### Table of effective electron mass and band gap: crystals that contain aluminium

I computed the effective electron mass and band gap for 10 crystals that contain aluminium with PBE, using FLEUR, and collect the results in the following table. The structures used here had already been relaxed with r2SCAN.

| crystal | structure | electron mass (mₑ) | band gap (eV) |
|---|---|---|---|
| La2LuAlO6 | C2/m | 1.20 | 3.8 |
| La2AlBiO6 | C2/m | 1.19 | 2.4 |
| AlB2PN2 | I-4m2 | 0.36 | 1.1 |
| AlP | zinc blende | 0.33 | 1.6 |
| YScAl2N4 | P4/mmm | 0.30 | 0.4 |
| YScAl2N4 | Pmmm | 0.24 | 0.8 |
| ScAl2GaN4 | P4/mmm | 0.23 | 0.8 |
| AlBiO3 | cubic perovskite | 0.20 | 1.6 |
| AlIn2SbP2 | I-4m2 | 0.06 | 0.4 |
| AlIn2As2P | I-4m2 | 0.05 | 0.6 |

In most cases, the crystal with the larger effective electron mass also has the larger band gap. One counterexample is YScAl2N4 (P4/mmm) compared with AlBiO3. Its effective electron mass is larger (0.30 mₑ versus 0.20 mₑ), while its band gap is smaller (0.4 eV versus 1.6 eV).

Among these crystals, the effective electron mass of La2LuAlO6 is largest, at 1.20 mₑ, while that of AlIn2As2P is smallest, at 0.05 mₑ. The effective electron mass is nearly the same for La2LuAlO6 and La2AlBiO6 (1.20 mₑ and 1.19 mₑ), yet their band gaps differ clearly: 3.8 eV and 2.4 eV. The mean effective electron mass is 0.86 mₑ among the 3 crystals that contain oxygen and 0.22 mₑ among the others. Some of these crystals exist only on paper, and calculations like mine do not show which of them can be made.